Calculated band gap, ionisation energy and electron affinity of films that contain gallium

This table covers 10 films that contain gallium. Its columns give the band gap, ionisation energy and electron affinity, computed with PBEsol using VASP 6.6.1. Before these calculations, the crystal structures had been relaxed. The method for that was PBE.

| crystal | crystal structure | film | band gap (eV) | ionisation energy (eV) | electron affinity (eV) |
|---|---|---|---|---|---|
| AlGaO3(100) | C2/m | 20.9 Å | 2.67 | 6.99 | 4.3 |
| GaInS3(010) | Cm | 7.7 Å | 1.88 | 6.32 | 4.4 |
| AlGaSe3(010) | Cc | 6.8 Å | 1.46 | 5.72 | 4.3 |
| Ga2Se3(010) | – | 12 Å, Se at the surface | 1.22 | 5.46 | 4.2 |
| Ga2AsP(11-20) | P3m1 | 7.9 Å | 1.50 | 5.37 | 3.9 |
| Ga3AlAs4(010) | Cm | 10.2 Å | 1.22 | 5.22 | 4.0 |
| GaInSbAs(11-20) | P3m1 | 6.6 Å | 0.72 | 5.07 | 4.4 |
| GaIn2Sb2As(11-20) | P3m1 | 9.0 Å | 0.73 | 4.73 | 4.0 |
| GaAlSb2(11-20) | R3m | 13.2 Å | 0.62 | 4.69 | 4.1 |
| Sc2GaN3(10-10) | P-3m1 | 10.9 Å | 1.05 | 4.38 | 3.3 |

Now compare the ionisation energy with the band gap. Crystals whose ionisation energy is higher mostly have a larger band gap too. This is a tendency, not a strict rule. Compare GaInSbAs(11-20) with Sc2GaN3(10-10). The ionisation energy is 5.07 eV for GaInSbAs(11-20) and 4.38 eV for Sc2GaN3(10-10). The band gap is 0.72 eV for GaInSbAs(11-20) and 1.05 eV for Sc2GaN3(10-10). So here the trend breaks, since the band gap of GaInSbAs(11-20) is smaller. Group the crystals. The 3 that contain antimony have a mean ionisation energy of 4.83 eV. The remaining ones have a mean of 5.64 eV. In the table, AlGaO3(100) has the highest ionisation energy. That value is 6.99 eV. At the other end sits Sc2GaN3(10-10), with 4.38 eV.